## Density and lattice parameter a across a set of crystals of space group Pm-3m that contain tin

This section looks at 8 crystals of space group Pm-3m that contain tin. For each of them, the density and lattice parameter a were calculated with PBEsol, using the unnamed plane-wave code.

```
crystal   density (g/cm³)  a (Å)
Ca3SnN              3.700  4.842
Ca3SnO              3.890  4.774
Mg3SnO              4.195  4.348
Sr3SnO              5.001  5.092
Si4GeSn3            5.416  5.495
SnPb3S4             7.131  5.870
LiAg2Sn             8.053  6.555
CoRu2Sn            11.077  6.107
```

There is a general tendency for the density and the lattice parameter a to rise together, so a higher density usually comes with a larger lattice parameter a. An exception is Mg3SnO: its density is higher than that of Ca3SnN (4.195 g/cm³ against 3.700 g/cm³), yet its lattice parameter a is smaller (4.348 Å against 4.842 Å). Among these crystals, the lattice parameter a is largest for LiAg2Sn (6.555 Å) and smallest for Mg3SnO (4.348 Å).